Using SIESTA 5.4.2 at the LDA level, we have calculated the mean nearest-neighbour distance and band gap of 9 crystals of space group R-3m that contain sulfur. The results are collected in the table below. With LDA, computed band gaps usually fall below those obtained experimentally.

```
crystal,mean nearest-neighbour distance (Å),band gap (eV)
In2Ni3S2,2.29,0.0
GaAuS2,2.32,0.5
MnAuS2,2.27,0.0
RbYS2,2.85,2.0
KBiS2,2.91,1.4
RbBiS2,2.94,1.3
InTlS2,2.76,0.2
NaBiS2,2.83,1.4
ZnPbS2,2.64,0.0
```

On the whole, the data show a positive tendency, with a larger mean nearest-neighbour distance mostly found alongside a larger band gap. One exception is RbYS2 relative to RbBiS2. The band gap is 2.0 eV for RbYS2 and 1.3 eV for RbBiS2, but the mean nearest-neighbour distance of RbYS2, 2.85 Å, is smaller than the 2.94 Å of RbBiS2. A mean band gap of 1.4 eV is obtained for the 3 crystals that contain bismuth, as opposed to 0.5 eV for the rest of the set.